**Band gap and volume per atom of crystals of space group P3m1 that contain selenium: calculated values**

We calculated the band gap and volume per atom of 11 crystals of space group P3m1 that contain selenium with PBEsol, using the unnamed code, and collected the results in the table below.

| crystal | band gap (eV) | volume per atom (Å³) |
|---|---|---|
| SnTeSe | 0.0 | 26.90 |
| Ni3Cu3SeS5 | 0.0 | 15.70 |
| PtTeSe | 0.0 | 21.85 |
| Ni3Cu3Se5S | 0.0 | 17.53 |
| Cd2HgSe3 | 0.0 | 28.38 |
| Cd3HgTe2Se2 | 0.0 | 31.17 |
| Hg6Se5S | 0.0 | 28.27 |
| Zn5PbTe5Se | 0.2 | 29.20 |
| Zn3CdTe3Se | 0.2 | 27.97 |
| NaLiSe2 | 0.3 | 21.93 |
| Zn3Cd3Se2S4 | 1.1 | 22.97 |

The values gave no indication of a clear link between the band gap and the volume per atom. The mean volume per atom was 29.27 Å³ among the 3 crystals that contain mercury and 23.01 Å³ among the others. The largest volume per atom in the table was found for Cd3HgTe2Se2, at 31.17 Å³, and the smallest for Ni3Cu3SeS5, at 15.70 Å³.